Table of density of states near the Fermi level and surface energy for films that contain tungsten

The table below gives the density of states near the Fermi level and surface energy of 13 films that contain tungsten. I calculated all values with PBEsol in GPAW.

| crystal | crystal structure | film | DOS within 0.2 eV of the Fermi level (states/eV per atom) | surface energy (J/m²) |
|---|---|---|---|---|
| In2WMoAs2(100) | C2/m | 4.7 Å | 1.1 | 0.9 |
| RuWO4(010) | Cmmm | 3.4 Å | 1.1 | 0.9 |
| Co2W2SeC(100) | Pmn2_1 | 3.8 Å | 0.9 | 1.4 |
| WN(11-20) | wurtzite | 8.7 Å | 0.6 | 1.9 |
| WGe2(110) | I4/mmm | 7.0 Å | 0.6 | 1.9 |
| RuWP2(010) | Pmn2_1 | 17.4 Å | 0.6 | 2.4 |
| NbWMoSi6(100) | Fmm2 | 9.1 Å | 0.6 | 2.4 |
| Ni4WMo(100) | C2/m | 11.4 Å | 1.0 | 3.0 |
| TiW(100) | Cmmm | 6.3 Å | 1.7 | 3.0 |
| W6C5(010) | C2/m | 13.7 Å | 0.5 | 3.1 |
| VWN2(100) | Imm2 | 4.2 Å | 0.9 | 3.2 |
| TiWN2(11-20) | P-6m2 | 5.7 Å | 0.8 | 3.2 |
| TiW2(0001) | CdI2 type | 16.5 Å | 1.0 | 4.0 |

The surface energy does not follow the density of states near the Fermi level in any evident way here. Crystals that contain titanium, of which there are 3, average 3.4 J/m² in surface energy, while the others average 2.1 J/m².